### Lattice parameter a and effective electron mass for crystals of space group P2_1 that contain oxygen

For 8 crystals of space group P2_1 that contain oxygen I ran PBEsol calculations in Quantum ESPRESSO 7.5. The table gives the resulting lattice parameter a and effective electron mass.

| crystal | a (Å) | electron mass (mₑ) |
|---|---|---|
| Li2H2SeO5 | 5.63 | 0.757 |
| SiGeN2O | 5.37 | 0.424 |
| YTaO4 | 5.13 | 1.396 |
| ZrHfO4 | 5.11 | 1.329 |
| ZrSiO4 | 5.00 | 1.250 |
| ScTaO4 | 4.99 | 1.944 |
| SiGeO4 | 4.99 | 0.566 |
| WTeO6 | 3.85 | 0.609 |

Sorting by lattice parameter a gives no clear order in the effective electron mass. Of all entries, Li2H2SeO5 has the largest lattice parameter a (5.63 Å) and WTeO6 the smallest (3.85 Å).